Calculated effective hole mass, formation energy and band gap of crystals that contain tellurium

For 9 crystals that contain tellurium we collect here the effective hole mass, formation energy and band gap, obtained from calculations with PBE in VASP.

```
crystal               hole mass (mₑ)  formation energy (eV/atom)  band gap (eV)
Mg2Zn2TeS3 (P3m1)               0.41                       -0.90            0.4
CsInTeSe (Fmmm)                 0.57                       -0.82            1.5
La2ZnP2Te (P-6m2)               0.49                       -1.05            1.2
In2Sb2Te5Se (Cm)                0.42                       -0.20            0.3
Cd3PbTe4 (R3m)                  0.64                       -0.39            0.9
SrZnTeO (Cmcm)                  0.25                       -1.50            1.4
Cd5Te3Se2 (I-4m2)               0.13                       -0.51            0.4
CdSn4Te2S3 (R3m)                0.39                       -0.34            0.3
Cs2Y2Cd2TeSe5 (Amm2)            0.45                       -1.32            1.9
```

The formation energy and the band gap broadly run against each other: where the formation energy is higher, the band gap is usually smaller. The tendency breaks down for CsInTeSe and La2ZnP2Te: CsInTeSe has the higher formation energy of the two (-0.82 eV/atom against -1.05 eV/atom), yet its band gap (1.5 eV) is larger than that of La2ZnP2Te (1.2 eV).